Crystals of space group Cmmm that contain selenium: calculated lattice parameter a and lattice parameter b

Calculations with PBE in GPAW supply the lattice parameter a and lattice parameter b of 15 crystals of space group Cmmm that contain selenium, and the table collects the results.

| crystal | a (Å) | b (Å) |
|---|---|---|
| TaFeSe4 | 8.3414 | 8.646 |
| TaCrSe4 | 8.5420 | 8.769 |
| TaVSe4 | 8.6659 | 8.861 |
| SiSnSe4 | 8.8261 | 8.972 |
| GeSnSe4 | 8.9938 | 9.046 |
| GePbSe4 | 8.9726 | 9.176 |
| NbSeO | 6.7605 | 9.181 |
| HfSnSe4 | 9.0035 | 9.206 |
| TaGaSe4 | 8.5998 | 9.350 |
| Zn2SeO | 8.2243 | 9.611 |
| MgZnSe2 | 9.9627 | 10.208 |
| Mg3ZnSe4 | 7.7303 | 11.001 |
| Ge3SnSe4 | 8.1567 | 11.513 |
| SnPb3Se4 | 8.7272 | 12.335 |
| Sr3CaSe4 | 8.7963 | 12.438 |

The two ends of the table in lattice parameter a are MgZnSe2, with 9.9627 Å, and NbSeO, with 6.7605 Å, the former having the largest lattice parameter a and the latter the smallest lattice parameter a. The lattice parameter b does not appear to follow the lattice parameter a in any clear way for these crystals. Although SiSnSe4 and SnPb3Se4 hardly differ in lattice parameter a (8.8261 Å and 8.7272 Å), they are clearly apart in lattice parameter b, the values being 8.972 Å for SiSnSe4 and 12.335 Å for SnPb3Se4.